We calculated the elastic constant C44, shear modulus and volume per atom of 9 crystals of space group R-3m with MACE-MPA-0+D3(BJ) as implemented in MACE, and the values are collected in the table.

| crystal | C44 (GPa) | shear modulus (GPa) | volume per atom (Å³) |
|---|---|---|---|
| La2GeCl2 | 11.7 | 14 | 29.3 |
| NaN3 | 15.1 | 16 | 15.4 |
| Bi3SbS6 | 16.2 | 17 | 25.3 |
| Cs2MgS2O6 | 19.2 | 23 | 16.8 |
| Sn2SeS3 | 26.3 | 28 | 23.5 |
| TaAgN2 | 34.2 | 67 | 13.5 |
| ScInN2 | 93.1 | 108 | 11.8 |
| YAl2CNO | 114.3 | 109 | 12.1 |
| Y2Sc2AlN5 | 130.3 | 130 | 11.9 |

For every pair of crystals, the one with the larger value of elastic constant C44 also had the larger value of shear modulus, so both rankings coincided. With 130 GPa, Y2Sc2AlN5 showed the highest shear modulus of all entries. At the other end, the shear modulus of La2GeCl2 was 14 GPa.